Table of elastic constant C33, density and elastic constant C11 for crystals of three elements

For each of 7 crystals of three elements, the table gives elastic constant C33, density and elastic constant C11. Values are results of PET-OMat-S calculations carried out with UPET 0.3.1.

```
crystal           C33 (GPa)  density (g/cm³)  C11 (GPa)
Na6TeC (R-3m)           3.5            2.033      26.67
SrHfSb6 (P4/mmm)       70.6            7.576      66.94
LaNiAg (P-6m2)         68.5            7.536      80.40
Hf4Sb4C (I4/mmm)      114.8            7.295      82.14
LaLuO3 (P3m1)         140.2            8.175     201.75
Mn2Ni3Pd3 (P4mm)      191.7            9.501     208.99
Al2GaN3 (I-4m2)       275.6            4.165     372.03
```

In general, the elastic constant C33 is higher where the elastic constant C11 is higher. The relation is a tendency, not a rule. A counterexample is LaNiAg against SrHfSb6: its elastic constant C11 is higher (80.40 GPa against 66.94 GPa), but its elastic constant C33 of 68.5 GPa is lower than the 70.6 GPa of SrHfSb6. At the upper end of the elastic constant C11 range is Al2GaN3 with 372.03 GPa. At the lower end is Na6TeC with 26.67 GPa.